Crystals of three elements: band gaps

This table presents the band gaps of 14 crystals of three elements. The values were computed with r2SCANh using VASP 6.6.1. The underlying structures are those obtained from an earlier relaxation with PBE+D3(BJ). The mean atomic mass is obtained from the formula, not from the computational results.

| crystal | structure | mean atomic mass (u) | band gap (eV) |
|---|---|---|---|
| CdHgCl4 | P-4m2 | 75.8 | 3.1 |
| ScTaCl8 | P2 | 51.0 | 3.0 |
| HfSiTe4 | Cmc2_1 | 119.5 | 0.8 |
| GaInTe2 | P-6m2 | 109.9 | 0.8 |
| In2SeS | R3m | 85.2 | 1.4 |
| W4Se5S3 | Pm | 102.2 | 1.4 |
| Ga2SeS | R3m | 62.6 | 2.0 |
| CdHgBr4 | P-4m2 | 105.4 | 2.8 |
| Si2CO2 | I-4m2 | 20.0 | 4.0 |
| Ge2CO2 | I-4m2 | 37.9 | 2.7 |
| Ti2CO2 | I-4m2 | 27.9 | 1.8 |
| In2TeSe | R3m | 109.1 | 0.8 |
| HfGeTe4 | Cmc2_1 | 126.9 | 0.7 |
| VAsO5 | P-1 | 29.4 | 2.5 |

At the upper end of the range of band gaps stands Si2CO2 with 4.0 eV, and at the lower end HfGeTe4 with 0.7 eV. As a rule, those crystals whose band gap is larger have a mean atomic mass that is lower. Not every crystal fits. CdHgCl4 has a larger band gap than Ti2CO2 (3.1 eV against 1.8 eV), but a higher mean atomic mass (75.8 u against 27.9 u). For the 4 crystals that contain tellurium, the band gap averages 0.8 eV. The other crystals have a mean value of 2.5 eV.